**Films with (111) faces: computed density of states near the Fermi level and surface energy**

The following density of states near the Fermi level and surface energy of 12 films with (111) faces were calculated with CP2K 2026.2 at the PBE level.

| crystal | crystal structure | film | DOS within 0.2 eV of the Fermi level (states/eV per atom) | surface energy (J/m²) |
|---|---|---|---|---|
| Pd(111) | fcc | 15.9 Å | 2.26 | 1.30 |
| Ti(111) | fcc | 4.7 Å | 2.08 | 1.78 |
| Ru(111) | fcc | 13.0 Å | 1.34 | 2.34 |
| Zr3Al(111) | Cu3Au type | 5.1 Å | 1.96 | 1.68 |
| TaRu3(111) | Cu3Au type | 4.5 Å | 1.23 | 2.31 |
| CoSi2(111) | fluorite | 6.2 Å | 0.57 | 1.39 |
| Cs2TaCl6(111) | Fm-3m | 6.1 Å | 1.06 | 0.06 |
| La3Ga(111) | Cu3Au type | 8.6 Å | 1.19 | 0.73 |
| LiPd3(111) | Cu3Au type | 9.0 Å | 1.12 | 1.17 |
| Ir2P(111) | antifluorite | 6.5 Å | 0.52 | 1.89 |
| TiH2(111) | fluorite | 17.9 Å | 0.67 | 1.29 |
| K2WCl6(111) | Fm-3m | 17.3 Å | 1.29 | 0.07 |

The surface energy and the density of states near the Fermi level show no clear relation in this table.